The table lists the in-plane Young's modulus and mean nearest-neighbour distance of 15 single layers that contain sulfur, as calculated with MACE-MPA-0 in MACE 0.3.16.

| crystal | in-plane Young's modulus (N/m) | mean nearest-neighbour distance (Å) |
|---|---|---|
| ZrWS4 | 74.0 | 2.47 |
| Nb2SeS3 | 63.6 | 2.51 |
| Zr2VWS8 | 68.7 | 2.45 |
| CrGaS2Br2 | 56.9 | 2.46 |
| VSeS | 86.2 | 2.41 |
| Ga2SeS | 66.9 | 2.43 |
| HfS2 | 78.8 | 2.55 |
| WS2 | 85.6 | 2.42 |
| PdS2 | 67.5 | 2.19 |
| SnS2 | 64.2 | 2.60 |
| HfSnS4 | 64.8 | 2.57 |
| Al2SeS | 71.0 | 2.40 |
| ZrSnS4 | 64.8 | 2.59 |
| GePbSe2S2 | 36.0 | 2.60 |
| Tl2S | 10.7 | 2.97 |

In-plane Young's modulus and mean nearest-neighbour distance tend to run in opposite directions: where the in-plane Young's modulus is higher, the mean nearest-neighbour distance is mostly smaller. This does not hold for every pair. HfS2 has a higher in-plane Young's modulus than Ga2SeS (78.8 N/m against 66.9 N/m), but a larger mean nearest-neighbour distance (2.55 Å against 2.43 Å).